Crystals of space group P3m1 compared by Poisson's ratio, transverse speed of sound, formation energy and longitudinal speed of sound

Calculations with MACE-MPA-0+D3(BJ) in MACE provide the Poisson's ratio, transverse speed of sound, formation energy and longitudinal speed of sound of the 13 crystals of space group P3m1 shown in the table below.

| crystal | Poisson's ratio | transverse speed of sound (km/s) | formation energy (eV/atom) | longitudinal speed of sound (km/s) |
|---|---|---|---|---|
| AlIn3Bi4 | 0.39 | 1.166 | 0.12 | 2.73 |
| BiAsTe2 | 0.35 | 1.459 | −0.10 | 3.00 |
| ZnHgSe2 | 0.37 | 1.474 | −0.41 | 3.28 |
| ZnHgS2 | 0.37 | 1.735 | −0.50 | 3.80 |
| Zn2Cd2TeSe2S | 0.35 | 1.768 | −0.55 | 3.71 |
| Mg2Cd4SeS5 | 0.39 | 1.794 | −0.93 | 4.22 |
| Mg3Zn2CdS6 | 0.36 | 2.447 | −1.13 | 5.30 |
| Ga6SbAs5 | 0.30 | 2.460 | −0.26 | 4.61 |
| GaAlAs2 | 0.32 | 2.736 | −0.37 | 5.33 |
| GaBSbP | 0.29 | 2.826 | 0.00 | 5.18 |
| GaIn5N6 | 0.31 | 2.851 | −0.11 | 5.44 |
| GaBP2 | 0.30 | 3.515 | −0.14 | 6.63 |
| TiSiC2 | 0.33 | 4.400 | −0.13 | 8.77 |

The table shows a broad inverse tendency: where the Poisson's ratio is higher, the transverse speed of sound is usually lower. Mg2Cd4SeS5 departs from this trend. Its Poisson's ratio is higher than that of BiAsTe2 (0.39 against 0.35), yet its transverse speed of sound is higher (1.794 km/s against 1.459 km/s). A similar exception is presented by TiSiC2 and Ga6SbAs5. Of the two, TiSiC2 has the higher Poisson's ratio (0.33 and 0.30, respectively), while its transverse speed of sound of 4.400 km/s is nonetheless higher than the value of 2.460 km/s obtained for Ga6SbAs5. Separating out the 5 crystals that contain gallium gives a mean Poisson's ratio of 0.30 for this group and 0.36 for the others.